Table of mean nearest-neighbour distance, band gap and formation energy for crystals that contain tungsten

The 6 crystals that contain tungsten in the table below were calculated with r2SCAN in VASP 6.6.1, and for each we give the mean nearest-neighbour distance, band gap and formation energy.

```
crystal          mean nearest-neighbour distance (Å)  band gap (eV)  formation energy (eV/atom)
Ti2VWSi8 (C222)                                 2.49           0.00                      −0.431
WGeO4 (P2/c)                                    1.86           2.22                      −1.869
WMo (Amm2)                                      2.74           0.00                      −0.001
WSnO5 (Cc)                                      1.87           1.89                      −1.987
Ti2WSi5Ge (C2)                                  2.54           0.00                      −0.405
CrW3O12 (Cm)                                    1.76           1.42                      −2.064
```

Averaged over the 3 crystals that contain oxygen, the band gap is 1.84 eV. For the remaining crystals it is 0.00 eV. On the whole, the mean nearest-neighbour distance falls as the band gap rises. WGeO4 and CrW3O12 run against this pattern. WGeO4 has the larger band gap (2.22 eV vs. 1.42 eV), and still its mean nearest-neighbour distance, 1.86 Å, is larger than the 1.76 Å found for CrW3O12.